# Density of states near the Fermi level and mean nearest-neighbour distance for crystals of space group R-3m

Below are the density of states near the Fermi level and mean nearest-neighbour distance of 13 crystals of space group R-3m. All values were calculated at the PW91 level with SIESTA.

| crystal | DOS within 0.2 eV of the Fermi level (states/eV per atom) | mean nearest-neighbour distance (Å) |
|---|---|---|
| La2AlAgAu4 | 0.5 | 2.856 |
| Cu3Au3Sn2 | 0.3 | 2.771 |
| ZrNbN2 | 0.4 | 2.253 |
| RuSi | 0.6 | 2.520 |
| HfNbN2 | 0.3 | 2.238 |
| In2SN | 0.2 | 2.543 |
| Ni4CuAuSn2 | 0.6 | 2.582 |
| Ir3Sn2S2 | 0.4 | 2.492 |
| Li5Sn2 | 0.2 | 2.808 |
| ZrMoN2 | 0.6 | 2.235 |
| TiNbN2 | 0.4 | 2.152 |
| Ni4CuAgSn2 | 0.6 | 2.579 |
| NbAlC2 | 0.2 | 2.194 |

Within this table, knowing the mean nearest-neighbour distance of a crystal tells one little about its density of states near the Fermi level. At the upper end of the mean nearest-neighbour distance values is La2AlAgAu4 with 2.856 Å. At the lower end is TiNbN2 with 2.152 Å. Along TiNbN2 2.152 Å, ZrNbN2 2.253 Å, HfNbN2 2.238 Å, where a single element moves down its group, the mean nearest-neighbour distance goes up at some steps and down at others. These results say nothing about whether all the crystals can be made, and a number of them are purely hypothetical.